We calculated the volume per atom and density of states near the Fermi level for 8 crystals that contain hafnium and collected the results in the table below. The method was PBE+D3(BJ), and the program was VASP 6.6.1. We did not calculate the mean atomic mass. It came straight from the formula of each crystal.

```
crystal           mean atomic mass (u)  volume per atom (Å³)  DOS within 0.2 eV of the Fermi level (states/eV per atom)
HfTeS (C2/m)                     112.7                  25.7                                                        0.2
HfSnTeSe3 (Cm)                   110.3                  26.8                                                        0.3
ZrHfTaSe6 (P312)                 102.7                  22.9                                                        0.4
HfSnSe4 (P2/m)                   102.2                  25.2                                                        0.2
HfTiPtSe6 (P3m1)                  99.5                  21.9                                                        0.2
HfWTeS3 (P3m1)                    97.7                  20.9                                                        0.4
HfMoS4 (Pm)                       67.1                  18.7                                                        0.5
HfVS4 (P-6m2)                     59.6                  18.9                                                        0.3
```

Next we compared the volume per atom with the mean atomic mass. Crystals with a larger volume per atom mostly had a higher mean atomic mass as well, though not in every case. The trend did not hold for every pair. HfSnTeSe3 had the larger volume per atom (26.8 Å³ against 25.7 Å³), yet its mean atomic mass (110.3 u) was lower than that of HfTeS (112.7 u). Of all the crystals, HfSnTeSe3 had the largest volume per atom (26.8 Å³), while HfMoS4 had the smallest (18.7 Å³). We split the table into two groups. The 4 crystals that contain sulfur had a mean volume per atom of 21.0 Å³, and the rest had a mean of 24.2 Å³.